# A survey of volume per atom, lattice thermal conductivity at 300 K and density in crystals that contain aluminium

Here we compare 9 crystals that contain aluminium in terms of their volume per atom, lattice thermal conductivity at 300 K and density. The values were computed with PBEsol, using VASP.

```
crystal              volume per atom (Å³)  lattice thermal conductivity at 300 K (W/(m K))  density (g/cm³)
Al2CO (I-42d)                      11.224                                             43.1            3.032
Al3InP4 (Pmm2)                     21.561                                             26.1            3.077
Al5GaAs6 (P-4m2)                   22.890                                             39.9            3.955
Al2GaBN4 (I-4)                      9.375                                             70.7            4.218
MgAl2Se4 (spinel)                  22.079                                              6.9            4.235
YScAl2N4 (R-3m)                    10.516                                              9.2            4.813
YScAl2N4 (R3m)                     10.510                                              7.6            4.816
AlGa2In2As5 (I-4m2)                24.867                                             15.6            5.146
ScAlIn2N4 (P2/m)                   11.210                                              5.7            6.622
```

There is a general tendency for the density to be lower where the lattice thermal conductivity at 300 K is higher. The tendency breaks down for AlGa2In2As5 and MgAl2Se4: AlGa2In2As5 has the higher lattice thermal conductivity at 300 K of the two (15.6 W/(m K) against 6.9 W/(m K)), yet its density (5.146 g/cm³) is higher than that of MgAl2Se4 (4.235 g/cm³). In this set, no crystal exceeds Al2GaBN4 in lattice thermal conductivity at 300 K (70.7 W/(m K)), and none falls below ScAlIn2N4 (5.7 W/(m K)). A word of caution is in order. Such calculations do not establish that all of these crystals can be made, and some exist only on paper.